Calculated values of change in volume per atom and maximum atomic spin moment are given below for 11 point defects in crystals that contain hafnium. All were obtained with r2SCAN+D3(BJ)-ATM in the unnamed code.

\begin{tabular}{lrrrr}
\hline
crystal & crystal structure & defect & change in volume (\%) & max. spin moment of an atom (μB) \\
\hline
HfNb3O6 & R-3 & La-doped, cell of 40 atoms & 2.7 & 0.120 \\
ThHf2O6 & P-31m & 16.7\% N & 2.1 & 0.659 \\
Hf3TiO8 & P-43m & Y-doped, cell of 48 atoms & 1.8 & 0.045 \\
HfO2 & P4\_2/nmc & Bi-doped, cell of 48 atoms & 1.5 & 0.157 \\
SrHfO3 & I4/mcm & K-doped, cell of 30 atoms & 0.8 & 0.080 \\
Zr3Hf3N4O6 & Cm & C-doped, cell of 32 atoms & 0.6 & 0.436 \\
HfW2O8 & P-3m1 & Ta-doped, cell of 33 atoms & 0.3 & 0.587 \\
ZrHf2TiO8 & P-42m & Ta-doped, cell of 48 atoms & -0.4 & 0.346 \\
HfTi3O8 & Immm & V-doped, cell of 36 atoms & -0.5 & 0.789 \\
HfSiO4 & I4\_1/amd & 12.5\% V & -1.4 & 0.962 \\
ZrHf3Se3S5 & Cm & V-doped, cell of 24 atoms & -2.1 & 1.271 \\
\hline
\end{tabular}

A larger maximum atomic spin moment mostly goes with a smaller change in volume per atom. An exception is seen for ThHf2O6 with 16.7% N and K-doped SrHfO3: ThHf2O6 with 16.7% N has the larger maximum atomic spin moment of the two (0.659 μB against 0.080 μB), yet its change in volume per atom is larger (2.1 % against 0.8 %). Of the crystals listed, La-doped HfNb3O6 has the largest change in volume per atom, at 2.7 %, and V-doped ZrHf3Se3S5 the smallest, at -2.1 %. Averaged over the 3 crystals that contain zirconium, the change in volume per atom is -0.6 %. For the remaining crystals the average is 0.9 %.